Calculated lattice parameter a, transverse speed of sound and estimated Vickers hardness of 8 crystals of space group P3m1 that contain nitrogen. Method PET-OMAD-S, program UPET.

| crystal | a (Å) | transverse speed of sound (km/s) | estimated Vickers hardness (GPa) |
|---|---|---|---|
| B2PN | 2.87 | 7.10 | 24.30 |
| Al2InN3 | 3.23 | 4.15 | 12.54 |
| Al3GaPN3 | 3.27 | 4.45 | 10.91 |
| AlGa3In2N6 | 3.28 | 3.55 | 11.55 |
| Al2Ga4P3N3 | 3.47 | 3.59 | 8.36 |
| AlGaPN | 3.50 | 3.57 | 7.34 |
| Ga3In3As2N4 | 3.62 | 2.60 | 6.35 |
| Ga5InAs5N | 3.93 | 1.98 | 3.22 |

- Ga5InAs5N tops the table in lattice parameter a with 3.93 Å, and B2PN comes last with 2.87 Å.
- Crystals with a larger lattice parameter a mostly have a lower estimated Vickers hardness.
- For AlGa3In2N6 the lattice parameter a is larger than for Al3GaPN3 (3.28 Å, 3.27 Å), but the estimated Vickers hardness is higher (11.55 GPa, 10.91 GPa).